The following table gives maximum atomic spin moment and substitution energy for 8 point defects in crystals that contain calcium, as calculated by the unnamed code at the r2SCAN+D3(BJ)-ATM level.

\begin{tabular}{lrrrr}
\hline
crystal & crystal structure & defect & max. spin moment of an atom (μB) & substitution energy (eV) \\
\hline
CaMoO4 & I4\_1/a & Ta-doped, cell of 48 atoms & 0.14 & 0.0 \\
CaGa2O4 & spinel & Na-doped, cell of 28 atoms & 0.21 & 4.8 \\
CaClF & P6\_3/mmc & La-doped, cell of 24 atoms & 0.27 & 1.7 \\
Ca2SnO4 & Pbam & Au-doped, cell of 28 atoms & 0.34 & 6.0 \\
Ca2Ta2O7 & Fd-3m & P-doped, cell of 44 atoms & 0.45 & 8.5 \\
CaAl2O4 & P2\_1/m & Sc-doped, cell of 28 atoms & 0.59 & 1.7 \\
CaF2 & fluorite & Cu-doped, cell of 24 atoms & 0.80 & 8.3 \\
CaO & rock salt & Ge-doped, cell of 54 atoms & 0.85 & 10.9 \\
\hline
\end{tabular}

Crystals with a larger maximum atomic spin moment tend to have a higher substitution energy. Sc-doped CaAl2O4 and Au-doped Ca2SnO4 do not follow this tendency. The maximum atomic spin moment of Sc-doped CaAl2O4 is larger (0.59 μB vs. 0.34 μB), yet its substitution energy is lower than that of Au-doped Ca2SnO4 (1.7 eV vs. 6.0 eV). The largest value of maximum atomic spin moment belongs to Ge-doped CaO (0.85 μB), the smallest to Ta-doped CaMoO4 (0.14 μB).